**Calculated minimum direct gap and ionisation energy for films with (100) faces**

I ran 8 films with (100) faces through the unnamed plane-wave code at the r2SCAN+D3(BJ)-ATM level. The table gives their minimum direct gap and ionisation energy.

```
crystal,crystal structure,film,minimum direct gap (eV),ionisation energy (eV)
Ga2InAs3(100),Imm2,4.1 Å,1.998,5.386
Mg2ZnCd2S5(100),Imm2,6.0 Å,2.510,6.098
HfO2(100),P4_2/nmc,9.0 Å,3.834,5.312
Sr2ZrTiO6(100),I4/m,5.6 Å,4.073,5.654
SrHfO3(100),Pnma,8.7 Å,4.126,6.074
ScHfTaO6(100),P4_2nm,4.8 Å,4.579,8.025
Al2O3(100),C2/m,5.8 Å,5.248,7.319
SrCl2(100),Pnnm,16.5 Å,5.772,7.747
```

There is a rough trend. A larger minimum direct gap mostly comes with a higher ionisation energy. Compare Sr2ZrTiO6(100) with Mg2ZnCd2S5(100). Sr2ZrTiO6(100) has a larger minimum direct gap (4.073 eV against 2.510 eV). Its ionisation energy, though, is lower: 5.654 eV against 6.098 eV. The highest ionisation energy in the table belongs to ScHfTaO6(100) (8.025 eV). The lowest belongs to HfO2(100) (5.312 eV).